## Status of the ionisation energy, effective hole mass and effective electron mass calculations for sheets that contain selenium

I have now computed ionisation energy, effective hole mass and effective electron mass for 11 sheets that contain selenium with LDA, running CP2K, and the results are collected in the following table.

| crystal | form | ionisation energy (eV) | hole mass (mₑ) | electron mass (mₑ) |
|---|---|---|---|---|
| BiSbTeSe2 | 2 layers | 5.38 | 0.3 | 0.1 |
| Sb2Te2Se | 2 layers | 5.02 | 0.2 | 0.1 |
| Bi2Se3 | single layer | 5.96 | 0.6 | 0.1 |
| GaSe | 3 layers | 5.31 | 1.8 | 0.1 |
| In2TeSe | 2 layers | 5.29 | 1.5 | 0.1 |
| InSe | 2 layers | 5.70 | 2.3 | 0.1 |
| InBiTe2Se | single layer | 5.42 | 0.2 | 0.2 |
| SnSe2 | single layer | 6.10 | 0.3 | 0.3 |
| ZrSeS | single layer | 5.94 | 0.2 | 0.4 |
| AlSe | 3 layers | 4.92 | 1.0 | 0.4 |
| MoSe2 | 5 layers | 4.99 | 0.8 | 0.6 |

Among these results, AlSe has the lowest ionisation energy (4.92 eV) and SnSe2 the highest ionisation energy (6.10 eV). The values of ionisation energy do not follow the effective hole mass in any obvious way.